Density, lattice parameter c and minimum direct gap for a set of crystals of space group I4/mcm that contain sulfur

We calculated density, lattice parameter c and minimum direct gap for 7 crystals of space group I4/mcm that contain sulfur with r2SCAN. The unnamed code was used for all runs. The results are listed below.

<table>
<tr><th>crystal</th><th>density (g/cm³)</th><th>c (Å)</th><th>minimum direct gap (eV)</th></tr>
<tr><td>CdPbS2</td><td>7.00</td><td>6.870</td><td>0.367</td></tr>
<tr><td>KInS2</td><td>3.53</td><td>6.718</td><td>2.749</td></tr>
<tr><td>RbInS2</td><td>3.97</td><td>6.792</td><td>2.720</td></tr>
<tr><td>CsInS2</td><td>4.22</td><td>6.945</td><td>2.657</td></tr>
<tr><td>InAgS2</td><td>5.63</td><td>6.502</td><td>0.868</td></tr>
<tr><td>HgPbS2</td><td>8.50</td><td>6.987</td><td>0.463</td></tr>
<tr><td>MgPbS2</td><td>5.59</td><td>6.670</td><td>0.341</td></tr>
</table>

Where the density is higher, the minimum direct gap is mostly smaller. The tendency does not hold for HgPbS2 and MgPbS2. Here HgPbS2 has the higher density, 8.50 g/cm³ against 5.59 g/cm³, but a larger minimum direct gap, 0.463 eV against 0.341 eV. The minimum direct gap drops at each step down the group in the series KInS2 2.749 eV, RbInS2 2.720 eV, CsInS2 2.657 eV.